A computational survey of shear modulus, volume per atom, maximum zone-centre phonon frequency without LO shift and Poisson's ratio in crystals of space group Pmmm

For 13 crystals of space group Pmmm, the shear modulus, volume per atom, maximum zone-centre phonon frequency without LO shift and Poisson's ratio were determined by calculation. The method was SevenNet-l3i5 and the code was SevenNet 0.13.0.

```
crystal      shear modulus (GPa)  volume per atom (Å³)  max. phonon at Γ, no LO shift (cm⁻¹)  Poisson's ratio
Hf2SiGeO8                    117                 10.78                                 798.3           0.2813
CoNiRu2                       90                 12.28                                 265.8           0.3378
FeCoPd2                       88                 13.42                                 270.1           0.2948
Fe2CoPt                       88                 12.43                                 301.8           0.3415
Fe3CoNi8                      84                 11.03                                 274.8           0.3126
HfTi2WO8                      82                 11.69                                 737.1           0.3217
MnFe2Pd5Pt4                   77                 14.91                                 230.4           0.3156
Ni7PdPtRu3                    76                 12.51                                 281.7           0.3532
Zr2HfSiO8                     72                 11.93                                 860.3           0.3582
TaCoNiIr                      67                 13.30                                 226.7           0.3763
FeNi2Pt                       61                 12.35                                 220.6           0.3582
Mg2Cd2TeS3                    26                 21.71                                 246.7           0.3206
ScZrVMn                       24                 17.51                                 269.5           0.3975
```

In broad terms, the shear modulus tends to be lower where the Poisson's ratio is higher. One exception is Ni7PdPtRu3 relative to Mg2Cd2TeS3. The Poisson's ratio is 0.3532 for Ni7PdPtRu3 and 0.3206 for Mg2Cd2TeS3, but the shear modulus of Ni7PdPtRu3, 76 GPa, is higher than the 26 GPa of Mg2Cd2TeS3. Across the table, the Poisson's ratio spans from 0.2813 in Hf2SiGeO8 up to 0.3975 in ScZrVMn. HfTi2WO8 and Mg2Cd2TeS3 have nearly the same Poisson's ratio (0.3217 and 0.3206) but clearly different values of the shear modulus (82 GPa and 26 GPa).